**Crystals that contain oxygen: elastic constant C12, volume per atom, maximum zone-centre phonon frequency without LO shift and elastic constant C11**

Below are the elastic constant C12, volume per atom, maximum zone-centre phonon frequency without LO shift and elastic constant C11 of 8 crystals that contain oxygen. Each value was computed with SevenNet-0 in SevenNet 0.13.0.

\begin{tabular}{lrrrr}
\hline
crystal & C12 (GPa) & volume per atom (Å³) & max. phonon at Γ, no LO shift (cm⁻¹) & C11 (GPa) \\
\hline
Hf2TiC2O (I4/mmm) & 196.9 & 11.6 & 594 & 378.23 \\
MoTeO6 (P4mm) & 175.7 & 14.2 & 919 & 294.02 \\
TiAlO3 (R32) & 145.9 & 9.7 & 615 & 332.61 \\
Al2RuBiO6 (R3) & 131.2 & 10.5 & 635 & 253.05 \\
YAlO3 (R3m) & 118.7 & 12.1 & 676 & 228.85 \\
BaCuOF (P4/nmm) & 85.2 & 16.3 & 321 & 34.61 \\
Rb3AgO2 (R-3c) & 16.4 & 26.5 & 490 & 28.47 \\
Na4PtO4 (I4/m) & 12.0 & 14.4 & 566 & 27.90 \\
\hline
\end{tabular}

- Hf2TiC2O has the highest elastic constant C12 in the table (196.9 GPa). The lowest elastic constant C12 is found for Na4PtO4 (12.0 GPa).
- There is a general tendency for the elastic constant C12 to be higher where the elastic constant C11 is higher.
- Compare TiAlO3 (elastic constant C11 332.61 GPa, elastic constant C12 145.9 GPa) with MoTeO6 (elastic constant C11 294.02 GPa, elastic constant C12 175.7 GPa). The elastic constant C11 is higher for TiAlO3, but the elastic constant C12 is lower, contrary to the tendency.